# Computed band gap and electron affinity for films that contain carbon

This table gives calculated values, not measured ones: the band gap and electron affinity of 7 films that contain carbon, obtained with LAK in VASP 6.6.1. The crystal structures come from a prior relaxation with r2SCAN.

```json
[
  {"crystal": "Si2GeC(110)", "crystal structure": "I-42d", "film": "3.5 Å", "band gap (eV)": 0.94, "electron affinity (eV)": 4.160},
  {"crystal": "CaC2(110)", "crystal structure": "I4/mmm", "film": "8.1 Å", "band gap (eV)": 2.10, "electron affinity (eV)": 3.131},
  {"crystal": "LiC(100)", "crystal structure": "Immm", "film": "5.4 Å", "band gap (eV)": 3.87, "electron affinity (eV)": 2.389},
  {"crystal": "CaCN2(11-20)", "crystal structure": "R-3m", "film": "7.4 Å", "band gap (eV)": 3.20, "electron affinity (eV)": 1.548},
  {"crystal": "Li2CN2(100)", "crystal structure": "I4/mmm", "film": "3.7 Å", "band gap (eV)": 3.81, "electron affinity (eV)": 1.314},
  {"crystal": "BaCSNCl(010)", "crystal structure": "P2_1/m", "film": "7.0 Å", "band gap (eV)": 4.42, "electron affinity (eV)": 1.289},
  {"crystal": "Cs2PtC2(11-20)", "crystal structure": "P-3m1", "film": "11.5 Å", "band gap (eV)": 0.87, "electron affinity (eV)": 0.965}
]
```

Cs2PtC2(11-20) marks the lower end of the electron affinity values with 0.965 eV, and Si2GeC(110) the upper end with 4.160 eV. In this table, the electron affinity and the band gap show no clear relation.